### Bulk modulus, minimum optical phonon frequency and formation energy of crystals that contain strontium

The table below gives the bulk modulus, minimum optical phonon frequency and formation energy of 17 crystals that contain strontium, calculated with PBEsol in the unnamed plane-wave code.

```
crystal,structure,bulk modulus (GPa),min. optical phonon at Γ (cm⁻¹),formation energy (eV/atom)
SrSi2Sn2,P-3m1,45,86.20,-0.16
SrNiAgAs2,I-4m2,81,35.34,-0.49
SrPt6B2,P6/mmm,180,84.51,-0.53
SrCuPdGe2,I-4m2,86,41.59,-0.56
SrCaCd4As4,C2/m,54,47.08,-0.60
SrYbMg4Sb4,P2/m,42,59.31,-0.72
SrEuMg4Sb4,P2/m,42,64.41,-0.76
Sr2NiCuP2,P-6m2,81,95.93,-0.88
SrCuSeO,Cmcm,51,34.34,-1.29
SrCaSbI,Pmmm,31,40.99,-1.30
BaSrPCl,P4/mmm,40,32.04,-1.65
Sr2HfPbO6,Fm-3m,148,-190.62,-2.53
Sr4TiSnO8,C2/m,128,59.21,-2.81
SrCa4O5,C2/m,109,130.29,-2.98
Sr2HfTiO6,P4/mmm,178,-199.69,-3.30
Sr2ClF3,R3m,44,67.23,-3.56
Sr2CaF6,Immm,77,114.45,-3.95
```

The bulk modulus does not follow the minimum optical phonon frequency in any clear way across this set. The 5 crystals that contain oxygen have a mean minimum optical phonon frequency of −33.29 cm⁻¹, while the others have a mean of 64.09 cm⁻¹.

The phonon frequencies below follow the usual convention, in which an imaginary frequency is written as a negative number. Any such value means the structure is not stable in this form.